For 12 point defects in crystals that contain antimony, change in volume per atom, maximum gap near the Fermi level and distance to the site's neighbours were computed. The method was r2SCAN, and the program was GPAW. The table shows the results.

```
crystal      crystal structure                      defect  change in volume (%)  max. gap near the Fermi level (eV)  mean distance to neighbours (Å)
NbFeSb            half-Heusler  Pb-doped, cell of 24 atoms                 0.775                                0.70                           2.6232
Al2GaSb3                  P3m1  Sn-doped, cell of 24 atoms                 0.119                                0.88                           2.6431
AlInSbAs                  P3m1  Sn-doped, cell of 36 atoms                 1.678                                0.30                           2.7894
AlInSbP                    R3m                      25% Be                −3.393                                0.61                           2.4030
CoSb3                     Im-3                      25% Ru                 2.346                                0.28                           2.6043
Al6SbAs4P                 C222                      25% Te                 4.107                                1.07                           2.7412
AlGa3Sb2As2               Pmm2                      25% Ge                 0.280                                0.37                           2.4758
AlGa3SbAs3                  Pm  Ge-doped, cell of 32 atoms                 1.026                                0.23                           2.5434
InAlSb2                   P3m1                      25% Zn                −3.220                                0.80                           2.6326
CaSb2O6                  P-31m                     16.7% N                 2.112                                1.80                           2.0671
RhSbS                    P2_13                    12.5% Cl                 1.426                                0.90                           2.5951
B3SbAs2                   P3m1  Sn-doped, cell of 24 atoms                 2.187                                0.78                           2.2391
```

No clear link between the maximum gap near the Fermi level and the change in volume per atom appears here.